Using CP2K with PBE, we computed the band gap and effective hole mass of 7 crystals that contain nitrogen. The results are listed in the table. The crystal structures used here had been relaxed beforehand with PBEsol. The mean atomic mass followed from the formula and was therefore not one of the calculated results.

```
crystal	structure	mean atomic mass (u)	band gap (eV)	hole mass (mₑ)
Si3N4	P31c	20.04	4.8	1.431
Al2GaN3	I4/mmm	27.62	2.6	0.728
ZrSi4GeN8	Pm	27.73	2.5	1.272
ScAlGa2N4	R3m	33.43	1.3	0.683
KTiCuN2	P-4m2	35.70	1.2	1.467
YAlN2	Pmmn	35.98	1.0	0.423
Ba2ZrHfN4	P4mm	75.05	1.0	0.454
```

Crystals with a larger band gap tended to have a lower mean atomic mass.

With PBE, calculated band gaps tend to be smaller than measured ones. Calculations like these said nothing about whether the crystals can all be made. Some of them have never been more than paper structures.